This table covers 14 crystals that contain antimony. It shows density and volume per atom. These were computed with PBEsol, using VASP 6.6.1.

```
crystal,density (g/cm³),volume per atom (Å³)
Lu2GaPt8Sb (R3m),16.5,17.6
TaNbSbAs (Cm),10.4,18.9
TaNb3Sb2As2 (Cm),9.4,18.9
AgSb (P3m1),8.8,21.8
Cu3SbTe4 (Pm-3m),7.4,22.9
AlIn3Sb4 (Pmmm),6.8,26.0
In2SbN (P-4m2),6.4,23.7
Sr3Zn6Sb2As4 (C2/m),5.7,23.3
Ga4InSb5 (I-4),5.6,29.7
GaIn3SbAs3 (Pm),5.6,28.4
ScSbSe3 (R3m),5.5,24.6
Ba6SbPN2 (P4/mmm),5.2,31.8
Al2Ga3Sb5 (R3m),5.0,28.9
Al5InSbAs5 (Pm),4.2,24.7
```

The highest density in the table belongs to Lu2GaPt8Sb. The lowest belongs to Al5InSbAs5. Sort the crystals by volume per atom. The density then mostly falls along the list. So a larger volume per atom tends to go with a lower density. The tendency does not hold for Ga4InSb5 and Al5InSbAs5. The volume per atom is 29.7 Å³ for Ga4InSb5 and 24.7 Å³ for Al5InSbAs5. The density is 5.6 g/cm³ for Ga4InSb5 and 4.2 g/cm³ for Al5InSbAs5, so higher for Ga4InSb5. Why is Ga4InSb5 denser than Al5InSbAs5? Its atoms take up more room, but they are heavier: 100.3 u on average, against 62.2 u. Density is mean atomic mass divided by volume per atom. The higher mass more than makes up for the larger volume. The same happens with AlIn3Sb4 and Sr3Zn6Sb2As4. Here AlIn3Sb4 has a larger volume per atom of 26.0 Å³, while Sr3Zn6Sb2As4 has 23.3 Å³. Still, the density of AlIn3Sb4 is higher: 6.8 g/cm³, compared with 5.7 g/cm³ for Sr3Zn6Sb2As4. Compare AlIn3Sb4 and Sr3Zn6Sb2As4. The atoms of AlIn3Sb4 need more room, but they average 107.3 u, while those of Sr3Zn6Sb2As4 average 79.9 u. Density equals mean atomic mass over volume per atom. So the heavier atoms make AlIn3Sb4 the denser crystal. These calculations do not show whether all of these crystals can be made. Some exist only on paper.